The table lists the density of states near the Fermi level and surface energy of 15 films that contain gallium. We calculate all values with PBEsol in SIESTA.

```
crystal,crystal structure,film,DOS within 0.2 eV of the Fermi level (states/eV per atom),surface energy (J/m²)
SrZnGaPt(11-20),R3m,10.9 Å,0.546,1.20
MgGaN(100),P4/nmm,6.3 Å,0.181,1.52
MnGaCo2(110),Heusler,4.0 Å,1.264,2.67
GaCu2Bi(11-20),P-6m2,6.1 Å,0.608,0.98
TiGaSb(100),Fdd2,3.9 Å,0.672,1.26
GaRu3(0001),P6_3/mmc,10.8 Å,1.302,2.02
Li2AlGa2As(11-20),P3m1,6.4 Å,0.376,0.79
Ga2Cu(110),antifluorite,4.1 Å,0.384,1.15
Al4GaCo5(110),P4/mmm,8.0 Å,0.764,2.41
GaFe3(110),Fm-3m,4.0 Å,1.069,2.38
Ga4Ni3(001),C2/m,4.6 Å,0.570,1.50
GaNi2As(010),Pmc2_1,17.0 Å,0.380,1.78
TaGa3(100),I4/mmm,5.7 Å,0.638,1.81
Lu2MgGa(110),Heusler,10.0 Å,0.631,1.21
MnGa(001),P2_13,9.4 Å,0.785,1.64
```

As a rule, the table shows a higher density of states near the Fermi level for crystals whose surface energy is higher. Compared with GaCu2Bi(11-20), MgGaN(100) goes against the trend. It has a higher surface energy, 1.52 J/m² instead of 0.98 J/m², and still its density of states near the Fermi level of 0.181 states/eV per atom is lower than the 0.608 states/eV per atom of GaCu2Bi(11-20).

GaNi2As(010) and Lu2MgGa(110) also break the trend. The surface energy of GaNi2As(010) is higher (1.78 J/m² versus 1.21 J/m²), yet GaNi2As(010) has a lower density of states near the Fermi level, 0.380 states/eV per atom against 0.631 states/eV per atom. At 1.302 states/eV per atom, the density of states near the Fermi level of GaRu3(0001) is the highest density of states near the Fermi level in the table. The lowest density of states near the Fermi level belongs to MgGaN(100), with 0.181 states/eV per atom.